Using MACE at the MACE-MPA-0 level, we obtained the density, mean nearest-neighbour distance and formation energy of 15 crystals that contain mercury, as listed below.

| crystal | structure | density (g/cm³) | mean nearest-neighbour distance (Å) | formation energy (eV/atom) |
|---|---|---|---|---|
| Mn6Hg2CN | P4/mmm | 9.76 | 2.168 | -0.019 |
| Zn5HgTeS5 | P3m1 | 5.07 | 2.408 | -0.626 |
| Al4NiHg | R-3m | 5.74 | 2.452 | -0.186 |
| Zn3CdHg2Se6 | Cm | 6.05 | 2.544 | -0.511 |
| Zn4CdHg3Se8 | R3m | 6.16 | 2.545 | -0.492 |
| Li6HgCl8 | Fm-3m | 3.02 | 2.629 | -1.648 |
| Ca2CdHgS4 | P3m1 | 3.70 | 2.637 | -1.128 |
| Cd5HgTe3S3 | P3m1 | 5.43 | 2.665 | -0.448 |
| Li4HgRh2Pb | R3m | 8.17 | 2.709 | -0.269 |
| Mg5HgTe5S | Cm | 4.16 | 2.722 | -0.843 |
| Hg5Te4S | R3m | 7.31 | 2.796 | -0.159 |
| KCuHgI4 | P222 | 4.05 | 2.796 | -0.716 |
| HgPb4S5 | I-4m2 | 5.69 | 2.803 | -0.298 |
| HgPb3Te2S2 | P4/mmm | 7.66 | 3.067 | -0.328 |
| HgPb5Te6 | P-6m2 | 6.37 | 3.186 | -0.290 |

With few exceptions, the density is higher where the formation energy is higher. Exceptions do occur. Al4NiHg has a higher formation energy than HgPb3Te2S2 (-0.186 eV/atom against -0.328 eV/atom), yet its density is lower (5.74 g/cm³ against 7.66 g/cm³). In HgPb4S5 and Zn4CdHg3Se8 we find one more exception: HgPb4S5 has the higher formation energy (-0.298 eV/atom vs. -0.492 eV/atom), while its density is lower (5.69 g/cm³ vs. 6.16 g/cm³). At -0.019 eV/atom, the formation energy of Mn6Hg2CN is the highest in the table. That of Li6HgCl8, -1.648 eV/atom, is the lowest.

Calculations of this kind do not show whether all of these crystals can be made, and some of them exist only on paper.